Calculations with r2SCAN, performed in VASP 6.6.1, provide the Fermi velocity and density of states near the Fermi level of the 8 crystals that contain selenium tabulated below. Structural relaxation had been performed separately, with PBE+D3(BJ), before the values reported here were computed.

| crystal | structure | mean Fermi velocity (×10⁵ m/s) | DOS within 0.2 eV of the Fermi level (states/eV per atom) |
|---|---|---|---|
| ReTeSe | R3m | 3.24 | 0.76 |
| PtTeSe | P3m1 | 5.44 | 0.29 |
| VTeSe | R3m | 2.09 | 0.18 |
| NbSeS | R3m | 2.38 | 0.86 |
| TiSeS | P3m1 | 3.57 | 0.18 |
| WSe3 | ReO3 type | 5.93 | 0.67 |
| VSe2 | CdI2 type | 2.57 | 0.43 |
| TiSe2 | CdI2 type | 3.95 | 0.24 |

No clear relation between density of states near the Fermi level and Fermi velocity can be seen in this table.